The data set contains 13 films that contain gallium. For each, the surface energy, electron affinity, band gap and ionisation energy were calculated with HSE06, using the unnamed code.

<table>
<tr><th>crystal</th><th>crystal structure</th><th>film</th><th>surface energy (J/m²)</th><th>electron affinity (eV)</th><th>band gap (eV)</th><th>ionisation energy (eV)</th></tr>
<tr><td>Ga2O3(010)</td><td>Pbcn</td><td>10.0 Å</td><td>1.589</td><td>5.002</td><td>2.708</td><td>7.710</td></tr>
<tr><td>TaGaO4(010)</td><td>P2/c</td><td>11.2 Å</td><td>1.361</td><td>3.754</td><td>4.880</td><td>8.635</td></tr>
<tr><td>NbGaO4(010)</td><td>P2/c</td><td>16.7 Å</td><td>1.139</td><td>3.933</td><td>4.511</td><td>8.444</td></tr>
<tr><td>GaBiTeO6(11-20)</td><td>P312</td><td>10.4 Å</td><td>1.040</td><td>4.253</td><td>3.577</td><td>7.830</td></tr>
<tr><td>Al2Ga3SbP4(11-20)</td><td>R3m</td><td>5.9 Å</td><td>0.788</td><td>4.767</td><td>0.746</td><td>5.512</td></tr>
<tr><td>GaAlAs2(110)</td><td>I-42d</td><td>18.0 Å</td><td>0.758</td><td>4.022</td><td>1.548</td><td>5.569</td></tr>
<tr><td>GaAg2BS4(100)</td><td>I-4</td><td>11.0 Å</td><td>0.665</td><td>4.185</td><td>2.106</td><td>6.291</td></tr>
<tr><td>GaAlSb2(110)</td><td>I-42d</td><td>13.0 Å</td><td>0.588</td><td>3.873</td><td>1.174</td><td>5.047</td></tr>
<tr><td>GaCdSbSe(11-20)</td><td>R3m</td><td>19.4 Å</td><td>0.394</td><td>3.942</td><td>1.339</td><td>5.281</td></tr>
<tr><td>RbGaSbH(11-20)</td><td>P3m1</td><td>4.4 Å</td><td>0.327</td><td>2.351</td><td>1.820</td><td>4.171</td></tr>
<tr><td>SrAlGaS4(100)</td><td>P4/nbm</td><td>11.0 Å</td><td>0.235</td><td>3.172</td><td>3.953</td><td>7.124</td></tr>
<tr><td>SrAlGaSe4(100)</td><td>P4/nbm</td><td>3.8 Å</td><td>0.224</td><td>2.998</td><td>3.353</td><td>6.350</td></tr>
<tr><td>ZnGaAgSe3(010)</td><td>Cm</td><td>4.0 Å</td><td>0.220</td><td>3.291</td><td>2.871</td><td>6.162</td></tr>
</table>

Ga2O3(010) shows the largest electron affinity in the set, 5.002 eV, while RbGaSbH(11-20) shows the smallest, 2.351 eV. In general, a larger electron affinity is accompanied by a higher surface energy, with some exceptions. GaAg2BS4(100) and TaGaO4(010) run against the tendency: with an electron affinity of 4.185 eV against 3.754 eV, GaAg2BS4(100) has the larger electron affinity, whereas its surface energy, 0.665 J/m² against 1.361 J/m², is lower. Another exception is found for ZnGaAgSe3(010) and RbGaSbH(11-20). Of the two, ZnGaAgSe3(010) has the larger electron affinity, at 3.291 eV against 2.351 eV, while its surface energy (0.220 J/m²) is lower than that of RbGaSbH(11-20) (0.327 J/m²). A similar electron affinity does not imply a similar surface energy: NbGaO4(010) (3.933 eV, 1.139 J/m²) and GaCdSbSe(11-20) (3.942 eV, 0.394 J/m²) are an example.